# Calculated elastic constant C13, elastic constant C11, longitudinal speed of sound and lattice parameter a across crystals of the NiAs type

The table below lists the elastic constant C13, elastic constant C11, longitudinal speed of sound and lattice parameter a of 14 crystals of the NiAs type, all calculated with PET-OMat-S in UPET.

| crystal | C13 (GPa) | C11 (GPa) | longitudinal speed of sound (km/s) | a (Å) |
|---|---|---|---|---|
| CuSn | 48.5 | 100.1 | 3.6 | 4.1859 |
| AuSn | 50.0 | 84.1 | 2.9 | 4.4400 |
| PtPb | 53.0 | 93.1 | 2.8 | 4.4077 |
| AuBi | 60.8 | 75.5 | 2.5 | 4.6185 |
| PdPb | 63.6 | 89.8 | 3.0 | 4.2875 |
| CoAg | 72.2 | 208.2 | 4.4 | 2.7098 |
| ScSe | 75.7 | 115.5 | 5.3 | 3.8628 |
| PtBi | 77.6 | 140.9 | 3.2 | 4.4141 |
| HfSe | 80.9 | 221.9 | 4.8 | 3.4461 |
| PtSn | 84.1 | 150.0 | 3.7 | 4.1814 |
| ScS | 88.1 | 135.1 | 6.6 | 3.6284 |
| AgPt | 99.3 | 273.4 | 3.9 | 2.8194 |
| ZrN | 113.7 | 439.8 | 7.6 | 3.1913 |
| AlRh | 135.6 | 230.9 | 5.7 | 2.8808 |

In most cases, the crystals with a larger lattice parameter a show a lower elastic constant C11. Counterexample: PtBi, lattice parameter a 4.4141 Å, elastic constant C11 140.9 GPa, against CuSn, lattice parameter a 4.1859 Å, elastic constant C11 100.1 GPa. The lattice parameter a is larger for PtBi, the elastic constant C11 higher. Another pair that does not follow the trend is ZrN and CoAg. The larger lattice parameter a belongs to ZrN, 3.1913 Å against 2.7098 Å, but ZrN has the higher elastic constant C11, 439.8 GPa against 208.2 GPa.